## Films that contain cobalt, with calculated net spin moment per atom and density of states near the Fermi level

For 8 films that contain cobalt we calculated the net spin moment per atom and density of states near the Fermi level with r2SCAN, using VASP, and collected the results in the table below. The atomic positions and cell shapes were taken from a prior relaxation with PBE.

| crystal | crystal structure | film | net moment per atom (μB) | DOS within 0.2 eV of the Fermi level (states/eV per atom) |
|---|---|---|---|---|
| Co3Ir2(001) | Immm | 19.4 Å | 1.4 | 1.112 |
| CoNiPt2(110) | Pmmm | 8.7 Å | 0.9 | 0.854 |
| CaCo2As2(101) | I4/mmm | 3.7 Å | 0.6 | 0.632 |
| Al2CoPt(110) | P4/mmm | 4.2 Å | 0.3 | 0.508 |
| Al2CoPtRu2(110) | P4mm | 4.1 Å | 0.3 | 0.773 |
| V3GaCo3Si2(110) | – | 12 Å, Ga at the surface | 0.3 | 0.365 |
| CoMoSi(110) | half-Heusler | 3.9 Å | 0.3 | 0.508 |
| CoRuSi2(100) | P2_1 | 4.6 Å | 0.3 | 0.591 |

As a rule, the net spin moment per atom is larger where the density of states near the Fermi level is higher. This is a tendency, not a strict law. Al2CoPtRu2(110) and CaCo2As2(101) are an example where the tendency fails: the density of states near the Fermi level of Al2CoPtRu2(110) is higher (0.773 states/eV per atom against 0.632 states/eV per atom), and still its net spin moment per atom, 0.3 μB, is smaller than the 0.6 μB found for CaCo2As2(101). The highest density of states near the Fermi level here is that of Co3Ir2(001), 1.112 states/eV per atom, and the lowest is that of V3GaCo3Si2(110), 0.365 states/eV per atom. Of the crystals in the table, 3 contain silicon. Their density of states near the Fermi level averages 0.488 states/eV per atom, while the other crystals average 0.776 states/eV per atom.